## Crystals of space group Amm2 that contain mercury: lattice parameter c and bulk modulus

This table contains the lattice parameter c and bulk modulus of 7 crystals of space group Amm2 that contain mercury. All values were obtained from calculations with PET-OMat-S in UPET.

\begin{tabular}{lrr}
\hline
crystal & c (Å) & bulk modulus (GPa) \\
\hline
MgCdHg2Te3S & 12.79 & 36.4 \\
Y3Hf3CoHg2 & 8.47 & 66.5 \\
Cd3HgTeSeS2 & 12.39 & 43.5 \\
Cd2Hg2TeSeS2 & 12.40 & 43.4 \\
Ag2HgSnSe2S2 & 12.18 & 45.2 \\
CdHg3TeSeS2 & 12.48 & 42.4 \\
Hg4TeSeS2 & 12.51 & 42.0 \\
\hline
\end{tabular}

Without a single exception, the order of the crystals by lattice parameter c inverts their order by bulk modulus. Of the crystals in the table, MgCdHg2Te3S has the largest lattice parameter c (12.79 Å) and Y3Hf3CoHg2 the smallest (8.47 Å). The mean lattice parameter c is 12.52 Å for the 4 crystals that contain cadmium and 11.05 Å for those that do not.